Crystals of three elements: effective electron mass and volume per atom

The values in this table are effective electron mass and volume per atom for 15 crystals of three elements, calculated in VASP 6.6.1 at the r2SCAN level.

```
crystal	structure	electron mass (mₑ)	volume per atom (Å³)
ZnHgS2	Cm	0.1	22.573
Cd3SeS2	Imm2	0.1	26.557
HgSiO3	R32	0.2	10.687
ZrZnO3	I4/mcm	0.3	12.448
NbFeSb	half-Heusler	0.3	17.318
Cu4Br3Cl	Pm-3m	0.3	18.514
NaLiSe2	P6_3/mmc	0.4	22.133
Cd2HgF6	P-3m1	0.4	13.545
NaSrSb	half-Heusler	0.7	37.159
MgCN2	I-42d	0.7	13.699
Si3SnO8	C2	0.7	15.122
Ti2Pb3O7	I4/mmm	0.7	13.336
ScTaO4	C2/m	0.9	13.764
Sc5BN6	R32	1.0	12.493
Sc2TeO2	I4/mmm	1.5	16.324
```

Comparing the effective electron mass with the volume per atom across the table, no obvious trend shows up. The 6 crystals that contain oxygen have a mean volume per atom of 13.614 Å³, while the rest average 20.443 Å³. Looking at the volume per atom, the range runs from 10.687 Å³ for HgSiO3 up to 37.159 Å³ for NaSrSb.